For 9 crystals that contain lutetium, the mean nearest-neighbour distance, band gap and density of states near the Fermi level were calculated with rSCAN using GPAW. The results are collected in the following table. The mean atomic mass is derived from the formula alone and does not come from the calculations.

| crystal | structure | mean nearest-neighbour distance (Å) | mean atomic mass (u) | band gap (eV) | DOS within 0.2 eV of the Fermi level (states/eV per atom) |
|---|---|---|---|---|---|
| LuBi | rock salt | 3.1012 | 192.0 | 0.0 | 0.12 |
| LuRu | CsCl type | 2.8710 | 138.0 | 0.0 | 0.88 |
| LuGa3 | Cu3Au type | 2.9419 | 96.0 | 0.0 | 0.36 |
| LuIn3 | Cu3Au type | 3.2208 | 129.9 | 0.0 | 0.41 |
| LuS | rock salt | 2.6803 | 103.5 | 0.0 | 0.41 |
| LuGa5Co | P4/mmm | 2.5709 | 83.2 | 0.0 | 0.25 |
| LuHgSn | half-Heusler | 2.9624 | 164.8 | 0.0 | 0.59 |
| LuCdSn | half-Heusler | 2.9414 | 135.4 | 0.0 | 0.59 |
| LuHf | WC type | 3.2374 | 176.7 | 0.0 | 1.14 |

A larger mean nearest-neighbour distance generally goes together with a higher mean atomic mass in this table. LuGa3 and LuRu run against this tendency. LuGa3 has the larger mean nearest-neighbour distance of the two (2.9419 Å against 2.8710 Å), yet its mean atomic mass is lower (96.0 u against 138.0 u). Although the mean nearest-neighbour distance is almost identical for LuIn3 and LuHf, at 3.2208 Å and 3.2374 Å, their mean atomic mass differs markedly: 129.9 u against 176.7 u. Of the crystals in the table, LuHf has the largest mean nearest-neighbour distance (3.2374 Å) and LuGa5Co the smallest (2.5709 Å).